We report surface energy, minimum direct gap and electron affinity of 9 films with (110) faces that contain chlorine, all computed with r2SCAN using the unnamed plane-wave code.

| crystal | crystal structure | film | surface energy (J/m²) | minimum direct gap (eV) | electron affinity (eV) |
|---|---|---|---|---|---|
| Li2ClF(110) | P4/mmm | 21.2 Å | −0.28 | 7.174 | 0.8 |
| LiCl(110) | rock salt | 19.7 Å | 0.39 | 5.946 | 1.1 |
| KCl(110) | rock salt | 20.3 Å | 0.30 | 5.177 | 0.9 |
| SrCl2(110) | fluorite | 7.3 Å | 0.35 | 5.102 | 1.2 |
| Cs4TlCl5(110) | I4 | 15.1 Å | 0.17 | 4.588 | 0.6 |
| ThCl4(110) | I4_1/amd | 11.9 Å | 0.29 | 4.108 | 4.4 |
| CuCl(110) | zinc blende | 7.5 Å | 0.08 | 1.962 | 3.5 |
| AgCl(110) | rock salt | 9.6 Å | 0.41 | 1.524 | 4.3 |
| BaSrBiCl(110) | P4/mmm | 13.2 Å | 0.25 | 0.690 | 2.7 |

- Li2ClF(110) has the largest minimum direct gap (7.174 eV), BaSrBiCl(110) the smallest (0.690 eV).
- Crystals with a larger minimum direct gap mostly have a smaller electron affinity.
- An exception is LiCl(110): its minimum direct gap is larger than that of Cs4TlCl5(110) (5.946 eV against 4.588 eV), yet its electron affinity is larger (1.1 eV against 0.6 eV).